We consider 19 crystals of three elements. Their densities of states near the Fermi level were calculated with GPAW at the LDA level and are listed below. The calculations use structures that had previously been relaxed with r2SCAN. The mean atomic mass follows from the formula and is therefore not a calculated result.

| crystal | structure | mean atomic mass (u) | DOS within 0.2 eV of the Fermi level (states/eV per atom) |
|---|---|---|---|
| Nb2Cd3As4 | P-43m | 91 | 0.72 |
| LaZrAl8 | C2/m | 45 | 0.55 |
| Nb2WMo2 | R-3m | 112 | 0.54 |
| VCoO4 | Cmmm | 29 | 0.53 |
| In2Pd3Bi2 | C2/m | 138 | 0.43 |
| ZrRu2Si2 | I4/mmm | 70 | 0.43 |
| HfTaSi | P4/nmm | 129 | 0.41 |
| Ti2GaC | P6_3/mmc | 44 | 0.35 |
| Al6CuPt2 | P-3m1 | 68 | 0.34 |
| Al2CuPt | P4mm | 78 | 0.33 |
| ZrHf3N4 | Pm-3m | 85 | 0.31 |
| Au2GeSe3 | Imm2 | 117 | 0.31 |
| ZrTa3C4 | Pm-3m | 85 | 0.29 |
| LaCu2Si2 | I4/mmm | 64 | 0.29 |
| InAgSe2 | I4_1/amd | 95 | 0.26 |
| Zr3NbC4 | Pm-3m | 52 | 0.23 |
| Au3AsS4 | I-42m | 99 | 0.20 |
| PtIrGe2 | Pmn2_1 | 133 | 0.16 |
| Zn2PH | P-6m2 | 41 | 0.08 |

The density of states near the Fermi level ranges from 0.08 states/eV per atom for Zn2PH to 0.72 states/eV per atom for Nb2Cd3As4. For this set, the density of states near the Fermi level and the mean atomic mass appear to be unrelated.